## Fluorine-doped crystals: maximum gap near the Fermi level, distance to the site's neighbours and change in volume per atom

Below are the maximum gap near the Fermi level, distance to the site's neighbours and change in volume per atom for 8 fluorine-doped crystals, calculated with PBEsol as implemented in VASP.

```
crystal     crystal structure                                                              defect  max. gap near the Fermi level (eV)  mean distance to neighbours (Å)  change in volume (%)
SiO2                 P4_2/mnm                                           F-doped, cell of 24 atoms                                 4.2                             1.97                  4.52
MgZnO2                 P4/mmm                                           F-doped, cell of 32 atoms                                 1.2                             2.24                  2.72
Al2O3                     R-3                                           F-doped, cell of 40 atoms                                 5.3                             2.13                  2.44
ZnO                    I4/mmm  F-doped, −0.8% biaxial strain in the (001) plane, cell of 32 atoms                                 0.4                             2.24                  1.73
MgZn5O6                  P31m                                           F-doped, cell of 36 atoms                                 1.0                             2.18                  1.71
TiO2                    Fd-3m                                           F-doped, cell of 24 atoms                                 3.3                             1.93                  1.44
ScAl2GaO6                Imm2                                           F-doped, cell of 40 atoms                                 2.6                             2.11                  0.97
SrLi2Nb2O7               Cmcm                                           F-doped, cell of 24 atoms                                 2.0                             2.14                  0.75
```

Despite a very similar distance to the site's neighbours, 2.13 Å and 2.14 Å, the maximum gap near the Fermi level of F-doped Al2O3 (5.3 eV) is clearly different from that of F-doped SrLi2Nb2O7 (2.0 eV). The distance to the site's neighbours and the maximum gap near the Fermi level broadly run against each other here: where the first is larger, the second is usually smaller. This does not hold for F-doped Al2O3 and F-doped TiO2: the distance to the site's neighbours of F-doped Al2O3 is larger (2.13 Å compared with 1.93 Å), but its maximum gap near the Fermi level is larger, 5.3 eV against 3.3 eV. For the 3 crystals that contain zinc, the mean distance to the site's neighbours is 2.22 Å. The rest of the table averages 2.06 Å.